Using VASP 6.6.1 at the LAK level, we computed the minimum direct gaps of 16 crystals that contain indium. The table collects these results. Each crystal structure was first relaxed with LDA, and the calculations started from these geometries. The mean atomic mass is included for comparison. It is taken from the formula and does not depend on the calculations.

\begin{tabular}{lrrr}
\hline
crystal & structure & mean atomic mass (u) & minimum direct gap (eV) \\
\hline
AlGa2InSb4 & Cm & 96.04 & 0.72 \\
GaIn3As4 & P-43m & 89.23 & 0.87 \\
Al3In3Sb5P & P3m1 & 88.77 & 0.17 \\
AlIn5As6 & P3m1 & 87.55 & 1.00 \\
GaIn2As3 & I-4m2 & 87.35 & 0.89 \\
GaInSe3 & Cm & 84.29 & 1.36 \\
GaInAs2 & R3m & 83.60 & 0.66 \\
AlInAs2 & R3m & 72.91 & 1.69 \\
GaInS3 & Cm & 56.14 & 2.27 \\
AlGa2InP4 & Cm & 50.64 & 2.10 \\
Y6AlInN8 & C2/m & 49.21 & 1.43 \\
ScInN2 & C2/m & 46.95 & 2.13 \\
Ga4InN5 & R3m & 46.37 & 1.46 \\
AlGaIn2O6 & Cm & 42.23 & 2.89 \\
Sc6InN7 & Immm & 34.47 & 1.08 \\
Sc2AlInO6 & R3 & 32.77 & 4.77 \\
\hline
\end{tabular}

Crystals with a larger minimum direct gap mostly have a lower mean atomic mass, although this is a tendency rather than a strict rule. GaInS3 and Sc6InN7 go against this. The minimum direct gap is larger for GaInS3 (2.27 eV) than for Sc6InN7 (1.08 eV), whereas the mean atomic mass of GaInS3, 56.14 u, is higher than that of Sc6InN7, 34.47 u. Another case that goes against the trend involves AlIn5As6 and GaInAs2. Although the minimum direct gap of AlIn5As6 (1.00 eV) is larger than that of GaInAs2 (0.66 eV), the mean atomic mass of AlIn5As6 (87.55 u) is higher than that of GaInAs2 (83.60 u). The minimum direct gap ranges from 0.17 eV for Al3In3Sb5P to 4.77 eV for Sc2AlInO6. Split the table into the 3 crystals that contain scandium and the rest. The mean minimum direct gap is 2.66 eV in the first group and 1.35 eV in the second. Whether all of these crystals can be made is not something these calculations can show, and some of them exist only on paper.